# Films that contain yttrium: surface energy, work function and mean nearest-neighbour distance

This table gathers calculated surface energy, work function and mean nearest-neighbour distance for 11 films that contain yttrium. The calculations were done in the unnamed code with PBEsol.

| crystal | crystal structure | film | surface energy (J/m²) | work function (eV) | mean nearest-neighbour distance (Å) |
|---|---|---|---|---|---|
| YSn3(111) | Cu3Au type | 8.1 Å | 0.539 | 4.082 | 3.18 |
| YGe3(001) | Cmcm | 9.7 Å | 1.138 | 4.041 | 2.60 |
| Y2Sc2Si3(11-20) | P-6m2 | 7.1 Å | 1.156 | 3.824 | 2.64 |
| YAl2Si2(11-20) | P-3m1 | 8.4 Å | 1.251 | 4.029 | 2.56 |
| LaYAl6(11-20) | P-6m2 | 12.9 Å | 1.301 | 3.678 | 2.82 |
| YNi(001) | Pnma | 10.8 Å | 1.440 | 3.169 | 2.59 |
| YP5(001) | P2_1/m | 10.3 Å | 1.476 | 3.791 | 2.29 |
| Y4HfN5(110) | I4/m | 5.3 Å | 1.899 | 2.294 | 2.21 |
| YMn2GeC(100) | Cmcm | 3.7 Å | 2.159 | 4.000 | 2.03 |
| YRu2P2(100) | I4/mmm | 4.0 Å | 2.163 | 4.381 | 2.39 |
| YRu2Si2(100) | I4/mmm | 8.3 Å | 2.467 | 4.484 | 2.49 |

The highest surface energy belongs to YRu2Si2(100) (2.467 J/m²). The lowest surface energy belongs to YSn3(111) (0.539 J/m²). As a rule of thumb for this table, the surface energy is lower in crystals whose mean nearest-neighbour distance is larger. Not every pair fits. YRu2Si2(100) has a mean nearest-neighbour distance of 2.49 Å and Y4HfN5(110) one of 2.21 Å, so the mean nearest-neighbour distance of YRu2Si2(100) is larger, but the surface energy of YRu2Si2(100) is higher: 2.467 J/m², compared with 1.899 J/m² for Y4HfN5(110).